### Table of band gaps: crystals with the rock-salt structure

HSEsol calculations in VASP gave the band gaps listed here for 15 crystals with the rock-salt structure. The geometries come from an earlier relaxation with PBEsol. The mean atomic mass follows directly from the formula.

```
crystal  mean atomic mass (u)  band gap (eV)
CaSe                     59.5            2.9
ZnO                      40.7            2.6
LaP                      84.9            0.0
MgO                      20.2            6.4
RbF                      52.2            7.6
BeO                      12.5           10.2
SnTe                    123.2            0.0
SrSe                     83.3            2.9
PbSe                    143.1            0.6
LaBi                    173.9            0.0
LaSb                    130.3            0.0
NaI                      74.9            4.6
BaO                      76.7            3.1
LaAs                    106.9            0.0
ZnTe                     96.5            0.0
```

Broadly, mean atomic mass and band gap run opposite, so a higher mean atomic mass usually means a smaller band gap. The trend fails for PbSe against LaP. With the higher mean atomic mass (143.1 u against 84.9 u), PbSe has the larger band gap (0.6 eV against 0.0 eV). The 4 crystals that contain oxygen have a mean band gap of 5.6 eV, the others one of 1.7 eV.